## Calculated density, mean nearest-neighbour distance, effective electron mass and band gap of crystals that contain yttrium

We calculated the density, mean nearest-neighbour distance, effective electron mass and band gap of 15 crystals that contain yttrium with PBE in VASP 6.6.1. The results are collected in the table.

```
crystal     structure  density (g/cm³)  mean nearest-neighbour distance (Å)  electron mass (mₑ)  band gap (eV)
Y4ZrHf3O14       R-3m            6.894                               2.1288                0.68            3.2
YSc2Al3N6        P2/m            4.275                               2.0612                0.30            0.8
YScIn2N4           Cm            6.639                               2.3072                0.14            1.1
LaYMgO4          I4mm            5.753                               2.0800                0.56            2.8
Cs2LiYCl6       Fm-3m            3.191                               2.8689                1.57            5.0
Y2Al5BN8         P3m1            3.825                               1.8820                0.34            1.6
YNbO4            P2/c            5.458                               1.9782                1.97            3.4
Y2TaNbO8         Immm            5.942                               2.0329                1.06            2.3
Y5GaN6           P3m1            5.027                               2.2716                0.33            0.9
LaYCu2O4         C2/m            5.119                               1.9580                0.76            2.6
YSc2GaN4         P4mm            5.168                               2.1534                0.46            0.3
YAlN2          P4/mmm            4.878                               2.2945                0.07            0.3
YAl2InN4           Pm            4.843                               1.9726                0.21            1.1
YGaO3            P3m1            5.170                               2.0044                0.26            1.1
Y2ScInN4         Cccm            6.025                               2.3526                0.31            0.8
```

For these crystals, the density and the mean nearest-neighbour distance appear unrelated. A mean density of 4.455 g/cm³ is found for the 4 crystals that contain aluminium, against 5.490 g/cm³ for the remaining ones. Y4ZrHf3O14 shows the highest density in the table, 6.894 g/cm³, while Cs2LiYCl6 shows the lowest, 3.191 g/cm³.